Listed: 9 crystals of space group R3m that contain sulfur, with their elastic constant C12, elastic constant C11, band gap and transverse speed of sound from PBE calculations in the unnamed code.

```
crystal,C12 (GPa),C11 (GPa),band gap (eV),transverse speed of sound (km/s)
Cd3Hg2Se2S3,37.7,74.04,0.000,1.619
NaZrS2,36.8,117.52,0.000,2.899
Pb4TeSeS2,25.3,81.23,0.543,1.881
Hf4SeS7,22.4,82.61,0.555,2.203
Sn4Se3S5,21.2,70.60,0.647,2.190
ZnCd3Se3S,38.1,78.77,0.702,1.870
ZnPbSeS,31.1,65.69,1.151,1.569
ZnBe3Te2S2,39.2,124.08,1.661,3.097
MgZn4S5,49.5,107.99,2.150,2.847
```

ZnBe3Te2S2 has the highest transverse speed of sound in the table, 3.097 km/s, and ZnPbSeS the lowest, 1.569 km/s. In most cases, the crystal with the higher transverse speed of sound also has the higher elastic constant C11. This does not hold for Sn4Se3S5 and ZnCd3Se3S. The transverse speed of sound of Sn4Se3S5, 2.190 km/s, exceeds the 1.870 km/s of ZnCd3Se3S, but the elastic constant C11 of Sn4Se3S5 is lower: 70.60 GPa against 78.77 GPa. The 6 crystals that contain selenium have a mean transverse speed of sound of 1.889 km/s, the others one of 2.948 km/s.